### Crystals that contain lanthanum: minimum direct gaps

Listed are 19 crystals that contain lanthanum and their minimum direct gaps. The calculations used HSE06@PBE and were carried out in GPAW. The structures come from an earlier relaxation with PBEsol. No calculation lies behind the mean atomic mass. It follows directly from the formula.

\begin{tabular}{lrrr}
\hline
crystal & structure & mean atomic mass (u) & minimum direct gap (eV) \\
\hline
LaAlSi2O7 & C2 & 30.37 & 6.68 \\
LaLuMgS4 & I4mm & 66.63 & 3.08 \\
LaSeF & P6\_3/mmc & 78.96 & 2.81 \\
LaAgF4 & R-3m & 53.80 & 4.47 \\
LaAl2BiO6 & P-3m1 & 49.78 & 3.85 \\
LaP3O8 & Cm & 29.99 & 7.00 \\
LaYGa2O6 & I-42m & 46.33 & 5.50 \\
Ba2LaAg5O6 & C2/m & 74.92 & 2.34 \\
K2LaLuTe4 & C2/m & 112.81 & 2.14 \\
La2TeS2 & I4/mmm & 93.91 & 2.09 \\
Ba2LaAg5S6 & C2/m & 81.81 & 2.61 \\
LaYSi2O7 & C2 & 36.00 & 6.75 \\
KLa2TaO6 & P2\_1/c & 59.39 & 5.95 \\
NaLaCd4P4 & P2/m & 73.54 & 1.51 \\
LaGaO3 & R-3c & 51.33 & 5.46 \\
LaOF & R-3m & 57.97 & 6.58 \\
La2YTaO7 & Cmmm & 59.97 & 4.97 \\
Cs2LaAgCl6 & Fm-3m & 72.53 & 5.75 \\
LaYGa2O6 & P4/mmm & 46.33 & 5.32 \\
\hline
\end{tabular}

Crystals with a larger minimum direct gap tend to have a lower mean atomic mass. Cs2LaAgCl6 and LaAl2BiO6 go against this. Although Cs2LaAgCl6 has the larger minimum direct gap of the two (5.75 eV and 3.85 eV), its mean atomic mass of 72.53 u is higher than the 49.78 u of LaAl2BiO6. LaOF and LaYGa2O6 (P4/mmm) form a further exception. For LaOF the minimum direct gap is 6.58 eV and for LaYGa2O6 (P4/mmm) it is 5.32 eV, so LaOF has the larger minimum direct gap. Even so, the mean atomic mass of LaOF, 57.97 u, is higher than that of LaYGa2O6 (P4/mmm), 46.33 u. Taken as a group, the 11 crystals that contain oxygen have a mean minimum direct gap of 5.49 eV. The remaining crystals have a mean of 3.06 eV. The minimum direct gap is largest for LaP3O8, at 7.00 eV, and smallest for NaLaCd4P4, at 1.51 eV.